# Results for films that contain molybdenum: surface energy and work function

What follows is a table of 9 films that contain molybdenum together with their surface energy and work function, each value calculated with PBE in Quantum ESPRESSO.

```
crystal	crystal structure	film	surface energy (J/m²)	work function (eV)
NbWMoC3(010)	Amm2	4.4 Å	3.130	4.1
TiMoC2(10-10)	R-3m	5.3 Å	3.080	4.2
Nb2WMo(010)	Cmm2	6.9 Å	2.685	4.6
NbMoN2(11-20)	P6_3/mmc	7.2 Å	2.510	3.9
MoSi2(001)	I4/mmm	15.7 Å	2.312	4.5
AlMo(100)	Cmmm	9.9 Å	2.186	4.0
Al5Mo(10-10)	P6_322	8.5 Å	1.903	4.1
MoSiC2(11-20)	R3m	6.2 Å	1.846	4.6
Mo3Si4Ge2(001)	C2/m	6.2 Å	1.780	4.5
```

Sorting the table by work function does not bring the surface energy into any recognisable order. Averaged over the 3 crystals that contain silicon, the surface energy is 1.979 J/m². For the rest of the table the mean is 2.582 J/m². The highest surface energy in this set belongs to NbWMoC3(010) (3.130 J/m²), and the lowest surface energy belongs to Mo3Si4Ge2(001) (1.780 J/m²).